### Computed ionisation energy and electron affinity across films with (11-20) faces

We report the ionisation energy and electron affinity of 10 films with (11-20) faces, calculated at the PBEsol level with GPAW 26.7.0. The crystal structures were relaxed beforehand with LDA.

| crystal | crystal structure | film | ionisation energy (eV) | electron affinity (eV) |
|---|---|---|---|---|
| GaAlP2(11-20) | P3m1 | 5.7 Å | 5.739 | 4.6 |
| InCuPI(11-20) | R3m | 14.5 Å | 4.699 | 3.8 |
| LiGaO2(11-20) | R-3m | 8.7 Å | 5.911 | 3.2 |
| BiSb(11-20) | R3m | 4.4 Å | 4.204 | 4.1 |
| ZnCdO2(11-20) | R3m | 5.0 Å | 5.634 | 4.6 |
| Al2AsP(11-20) | P3m1 | 3.9 Å | 5.862 | 3.8 |
| LiZnSb(11-20) | P6_3mc | 6.5 Å | 4.444 | 4.2 |
| Na2YTlF8(11-20) | – | 8 Å, Tl at the surface | 7.753 | 4.2 |
| MnCdTe2(11-20) | P-3m1 | 4.1 Å | 4.978 | 4.5 |
| Cd2TeSe(11-20) | P3m1 | 8.8 Å | 5.557 | 4.0 |

The 3 crystals that contain cadmium have a mean electron affinity of 4.4 eV, compared with 4.0 eV for the rest. The electron affinity does not follow the ionisation energy in any obvious way here.